The table lists the lattice parameter a, maximum zone-centre phonon frequency without LO shift and effective hole mass of 7 crystals of space group P-6m2 that contain selenium. All values were calculated with LDA in CP2K.

```
crystal   a (Å)  max. phonon at Γ, no LO shift (cm⁻¹)  hole mass (mₑ)
CrMoSe4  3.2066                                 404.2            1.32
Al2SeS   3.6054                                 486.4            0.47
Ga2SeS   3.6368                                 350.8            0.28
AlSe     3.7025                                 462.6            0.38
GaSe     3.7279                                 313.4            0.19
GaInSe2  3.8468                                 298.2            0.14
In2SeS   3.9059                                 282.3            0.14
```

In most cases, a larger lattice parameter a goes with a smaller effective hole mass. There may be exceptions. AlSe and Ga2SeS go against this trend. The lattice parameter a of AlSe is larger (3.7025 Å against 3.6368 Å). But its effective hole mass is larger (0.38 mₑ against 0.28 mₑ). In the series Al2SeS 3.6054 Å, Ga2SeS 3.6368 Å, In2SeS 3.9059 Å, one element moves down its group. The lattice parameter a goes up every time.